### Computed magnetocrystalline anisotropy energy, orbital moment of the most magnetic element, maximum atomic spin moment and Debye temperature for crystals that contain cobalt

The table below lists the magnetocrystalline anisotropy energy, orbital moment of the most magnetic element, maximum atomic spin moment and Debye temperature of 8 crystals that contain cobalt. I calculated all values with LDA in the unnamed code.

\begin{tabular}{lrrrrr}
\hline
crystal & structure & magnetic anisotropy, positive for an easy axis (meV/atom) & orbital moment of the most magnetic element (μB) & max. spin moment of an atom (μB) & elastic Debye temperature (K) \\
\hline
CoPt7 & Fm-3m & 0.000 & 0.007 & 2.035 & 295.5 \\
Mn4Co3Ni & P4/mmm & -0.001 & 0.015 & 2.940 & 519.9 \\
Mn4FeCo3 & P4/mmm & -0.008 & 0.017 & 2.548 & 523.3 \\
MnCoRhGe & F-43m & 0.000 & 0.018 & 3.264 & 411.4 \\
Mn4Co3Pt & P4/mmm & 0.456 & 0.022 & 3.100 & 417.5 \\
ZnFe2Co4Si & P4/mmm & -0.002 & 0.051 & 2.679 & 521.6 \\
ZnFe2Co4Si & P4/nmm & 0.005 & 0.053 & 2.626 & 516.7 \\
CaCoNiSn2 & I-4m2 & 0.011 & 0.061 & 0.471 & 207.8 \\
\hline
\end{tabular}

- The magnetocrystalline anisotropy energy and the Debye temperature tend to move in opposite directions: where the magnetocrystalline anisotropy energy is higher, the Debye temperature is mostly lower.
- One counterexample is Mn4Co3Pt compared with CoPt7. Its magnetocrystalline anisotropy energy is higher (0.456 meV/atom versus 0.000 meV/atom), while its Debye temperature is higher (417.5 K versus 295.5 K).
- Averaged over the 3 crystals that contain iron, the Debye temperature is 520.5 K. The remaining crystals average 370.4 K.